This page collects calculated maximum zone-centre phonon frequency without LO shift and estimated Vickers hardness for 6 crystals that contain indium. The calculations used r2SCAN in the unnamed plane-wave code.

```
crystal            max. phonon at Γ, no LO shift (cm⁻¹)  estimated Vickers hardness (GPa)
In2SbP (P-4m2)                                    279.7                              4.04
GaIn2As2P (P3m1)                                  355.5                              5.14
AlGaIn2AsP3 (Cm)                                  423.2                              6.17
GaInP2 (P-4m2)                                    345.4                              6.57
GaIn5N6 (Pmm2)                                    628.3                              9.21
AlGa2In3N6 (P31m)                                 708.8                             11.60
```

On the whole, the estimated Vickers hardness is higher in crystals whose maximum zone-centre phonon frequency without LO shift is higher. The tendency does not hold for GaIn2As2P compared with GaInP2. GaIn2As2P has the higher maximum zone-centre phonon frequency without LO shift, 355.5 cm⁻¹ against 345.4 cm⁻¹. Its estimated Vickers hardness of 5.14 GPa is still lower than the 6.57 GPa of GaInP2.